### Calculated volume per atom and lattice parameter c for crystals of space group P6/mmm that contain tin

Calculated volume per atom and lattice parameter c are given for 7 crystals of space group P6/mmm that contain tin. The calculations were done with LDA in SIESTA 5.4.2.

| crystal | volume per atom (Å³) | c (Å) |
|---|---|---|
| Sn | 26.602 | 3.02 |
| Ni3AuSn2 | 15.749 | 4.15 |
| CoSn | 16.126 | 4.15 |
| Ni3Sn2Sb | 16.407 | 4.18 |
| InNi3Sn2 | 16.232 | 4.18 |
| Ni3CuSn2 | 15.054 | 4.19 |
| CuSn | 18.181 | 4.50 |

Of all entries, the lattice parameter c of CuSn is largest (4.50 Å). That of Sn is smallest (3.02 Å). For these crystals, the lattice parameter c cannot be told from the volume per atom. No clear relation is found.

Volumes calculated with LDA are usually slightly smaller than measured ones. As a result, densities are slightly too high.